For 9 crystals that contain scandium, the band gap, elastic constant C11 and shear modulus were calculated with PBE. The calculations were run in VASP, and the results are collected in the table below. Measured band gaps are usually larger than those calculated with PBE.

```
crystal,band gap (eV),C11 (GPa),shear modulus (GPa)
Sc3GaN4 (P4/mmm),0.26,398,140
ScBN2 (P4/mmm),0.00,432,122
YSc2InN4 (P4mm),0.43,345,111
Sc2BN3 (I4/mmm),0.00,199,79
ScAlGa2N4 (P3m1),2.35,289,75
Sc3GaSi (Pm-3m),0.00,169,39
ScSe (rock salt),0.00,196,39
Sc3GaGe (Pm-3m),0.00,167,36
RbScCdN2 (P-4m2),0.37,102,17
```

The shear modulus ranges from 17 GPa for RbScCdN2 to 140 GPa for Sc3GaN4. Crystals with a higher shear modulus tend to have a higher elastic constant C11 as well. Sc3GaN4 and ScBN2 run against this tendency. Sc3GaN4 has the higher shear modulus (140 GPa against 122 GPa), yet its elastic constant C11 is lower (398 GPa against 432 GPa). Averaged over the 6 crystals that contain nitrogen, the shear modulus is 91 GPa. The remaining crystals average 38 GPa.